We ran r2SCAN calculations in the unnamed plane-wave code for 9 crystals of space group Cmcm. The table gives the resulting minimum optical phonon frequency, volume per atom and density of states near the Fermi level for each of them.

| crystal | min. optical phonon at Γ (cm⁻¹) | volume per atom (Å³) | DOS within 0.2 eV of the Fermi level (states/eV per atom) |
|---|---|---|---|
| CaSi | 150.3 | 23.705 | 0.37 |
| TaB | 167.5 | 11.228 | 0.20 |
| TiSi2 | 199.0 | 14.161 | 0.25 |
| ThAl | 83.6 | 26.886 | 0.94 |
| MoSi2 | 149.4 | 13.551 | 0.35 |
| NbSi2 | 113.7 | 15.015 | 0.38 |
| MoB | 203.1 | 10.300 | 0.42 |
| ZrPb2 | 43.6 | 25.404 | 0.36 |
| ZrGa2 | 71.8 | 18.324 | 0.54 |

The volume per atom is largest for ThAl (26.886 Å³) and smallest for MoB (10.300 Å³). In most cases, the crystal with the larger volume per atom has the lower minimum optical phonon frequency. An exception: CaSi has a volume per atom of 23.705 Å³ and NbSi2 one of 15.015 Å³, so the volume per atom of CaSi is larger. Even so, the minimum optical phonon frequency of CaSi (150.3 cm⁻¹) is higher than that of NbSi2 (113.7 cm⁻¹).